Calculated values only: band gaps of 7 crystals that contain arsenic, obtained with VASP 6.6.1 at the HSE06 level. Before these calculations, all structures had been relaxed using PBEsol. Mean atomic masses come from the formulas, not from the calculations.

| crystal | structure | mean atomic mass (u) | band gap (eV) |
|---|---|---|---|
| Al6SbAs3P2 | P31m | 48 | 2.3 |
| TaAs | rock salt | 128 | 0.0 |
| Ca4SbAsO | I4mm | 53 | 1.9 |
| NbPb2AsO6 | Pmm2 | 68 | 0.4 |
| Na3MnAsCO7 | P2_1/m | 25 | 3.5 |
| Al3As2P | Imm2 | 44 | 2.1 |
| Al3Sb2As | Imm2 | 67 | 1.7 |

Crystals with a larger band gap mostly have a lower mean atomic mass, though not in every case. Not every pair fits. Al6SbAs3P2 has 2.3 eV for the band gap and Al3As2P has 2.1 eV, but the mean atomic mass of Al6SbAs3P2 (48 u) is higher than that of Al3As2P (44 u). Of all entries, Na3MnAsCO7 has the largest band gap (3.5 eV) and TaAs the smallest (0.0 eV). Caution: being calculated does not mean a crystal can be made. Some in this list exist only on paper.